### Work function and net spin moment per atom of films with (001) faces

For 13 films with (001) faces, we calculated the work function and net spin moment per atom. The calculations used PBE and were carried out in GPAW.

<table>
<tr><th>crystal</th><th>crystal structure</th><th>film</th><th>work function (eV)</th><th>net moment per atom (μB)</th></tr>
<tr><td>FeCo(001)</td><td>Imma</td><td>4.0 Å</td><td>3.5</td><td>2.320</td></tr>
<tr><td>Fe(001)</td><td>bcc</td><td>18.4 Å</td><td>3.9</td><td>2.356</td></tr>
<tr><td>NbNi2Mo(001)</td><td>–</td><td>11 Å, Nb at the surface</td><td>4.2</td><td>0.000</td></tr>
<tr><td>Ti4AlSi3(001)</td><td>–</td><td>10 Å, Al at the surface</td><td>4.2</td><td>0.172</td></tr>
<tr><td>CoCu2(001)</td><td>I4/mmm</td><td>16.8 Å</td><td>4.2</td><td>0.541</td></tr>
<tr><td>Fe2CoNi2(001)</td><td>–</td><td>13 Å, Co at the surface</td><td>4.3</td><td>1.695</td></tr>
<tr><td>Fe2Ni3(001)</td><td>Immm</td><td>19.0 Å</td><td>4.5</td><td>1.466</td></tr>
<tr><td>Co5Cu2(001)</td><td>–</td><td>12 Å, Cu at the surface</td><td>4.6</td><td>1.177</td></tr>
<tr><td>MnCu5(001)</td><td>P2/m</td><td>12.7 Å</td><td>4.6</td><td>0.618</td></tr>
<tr><td>FeB(001)</td><td>Pnma</td><td>4.0 Å</td><td>4.7</td><td>1.001</td></tr>
<tr><td>Mn3AsP2(001)</td><td>–</td><td>9 Å, As at the surface</td><td>4.8</td><td>0.924</td></tr>
<tr><td>CoNiPt(001)</td><td>–</td><td>13 Å, Pt at the surface</td><td>5.0</td><td>0.990</td></tr>
<tr><td>Co2Ni2AuPt(001)</td><td>–</td><td>13 Å, Au at the surface</td><td>5.1</td><td>0.897</td></tr>
</table>

Fe(001) has the largest net spin moment per atom in the table. The smallest belongs to NbNi2Mo(001). For this set of crystals, the work function does not track the net spin moment per atom. The mean net spin moment per atom comes to 1.768 μB for the 5 crystals that contain iron. It comes to 0.665 μB for all the others.